### Table of distance to the site's neighbours and change in volume per atom for yttrium-doped crystals

For 9 yttrium-doped crystals, the distance to the site's neighbours and change in volume per atom were calculated with CHGNet 0.3.0, using the chgnet package, and the results are collected in the following table.

| crystal | crystal structure | defect | mean distance to neighbours (Å) | change in volume (%) |
|---|---|---|---|---|
| HfV2 | cubic Laves | Y-doped, cell of 24 atoms | 3.143 | 1.68 |
| Ba2Sr2RuMoO8 | Amm2 | Y-doped, cell of 42 atoms | 2.617 | −0.58 |
| Ca4Te3Se | Pm-3m | Y-doped, cell of 32 atoms | 3.066 | 0.20 |
| BaCl2 | fluorite | Y-doped, cell of 24 atoms | 2.875 | −5.34 |
| ZrSi2 | Cmcm | Y-doped, cell of 30 atoms | 2.908 | 1.75 |
| LuS | rock salt | Y-doped, cell of 32 atoms | 2.744 | 0.83 |
| HfO2 | P2_1/c | Y-doped, cell of 24 atoms | 2.289 | 2.31 |
| Zr3HfO8 | Pmm2 | Y-doped, cell of 24 atoms | 2.287 | 2.40 |
| SrH2 | fluorite | Y-doped, cell of 48 atoms | 2.265 | −1.83 |

The change in volume per atom is largest for Y-doped Zr3HfO8, at 2.40 %, and smallest for Y-doped BaCl2, at −5.34 %. For this set, the distance to the site's neighbours and the change in volume per atom appear to be unrelated. Although the distance to the site's neighbours is almost equal for Y-doped BaCl2 (2.875 Å) and Y-doped ZrSi2 (2.908 Å), the change in volume per atom differs markedly, at −5.34 % against 1.75 %.